Consider 9 crystals with the wurtzite structure. For each of them, lattice parameter c, band gap and mean nearest-neighbour distance were calculated with PW91, using GPAW 26.7.0, and the results are collected in the table.

| crystal | c (Å) | band gap (eV) | mean nearest-neighbour distance (Å) |
|---|---|---|---|
| ZnSe | 6.6364 | 1.182 | 2.478 |
| AlN | 5.0240 | 4.067 | 1.904 |
| ZnO | 5.2806 | 0.768 | 1.994 |
| GaN | 5.2899 | 1.621 | 1.987 |
| MgSe | 6.8522 | 2.570 | 2.590 |
| HgTe | 7.7012 | 0.000 | 2.876 |
| BN | 4.2199 | 5.255 | 1.565 |
| InN | 5.7752 | 0.000 | 2.177 |
| PtSi | 6.8828 | 0.000 | 2.347 |

Consider the series BN 5.255 eV, AlN 4.067 eV, GaN 1.621 eV, InN 0.000 eV. One element is replaced by the next heavier member of its group each time, and each step lowers the band gap. Band gap and lattice parameter c tend to move in opposite directions here, a larger band gap mostly coming with a smaller lattice parameter c. Against the tendency, MgSe combines a larger band gap than ZnO (2.570 eV against 0.768 eV) with a lattice parameter c that is larger (6.8522 Å against 5.2806 Å). Band gaps calculated with PW91 are usually smaller than measured ones.